The maximum shift of a host atom and defect formation energy of 7 lithium interstitials were calculated with PET-OMAD-S by means of UPET. The values are reported in the table below.

| crystal | crystal structure | defect | max. shift of a host atom (Å) | defect formation energy (eV) |
|---|---|---|---|---|
| AlAs | zinc blende | Li interstitial, cell of 55 atoms | 0.059 | -0.7 |
| Si3Ge4Sn | Cm | Li interstitial, cell of 33 atoms | 0.079 | -0.2 |
| SiC | wurtzite | Li interstitial, +1.5% biaxial strain in the (0001) plane, cell of 37 atoms | 0.094 | 1.0 |
| AlGaIn2O6 | P-6m2 | Li interstitial, cell of 31 atoms | 0.136 | -0.1 |
| TiO2 | P4_2/mnm | Li interstitial, cell of 25 atoms | 0.216 | -1.3 |
| ZnHg2Te3 | C2 | Li interstitial, cell of 25 atoms | 0.571 | -1.0 |
| Sc3AlN4 | Pm-3m | Li interstitial, cell of 33 atoms | 0.576 | 2.3 |

No clear relation between the defect formation energy and the maximum shift of a host atom can be discerned in this table. Among the crystals listed, the Li interstitial in Sc3AlN4 has the largest maximum shift of a host atom, at 0.576 Å, whereas the smallest maximum shift of a host atom, 0.059 Å, belongs to the Li interstitial in AlAs.

The defects are neutral, and their energies refer to atoms exchanged with the pure elements.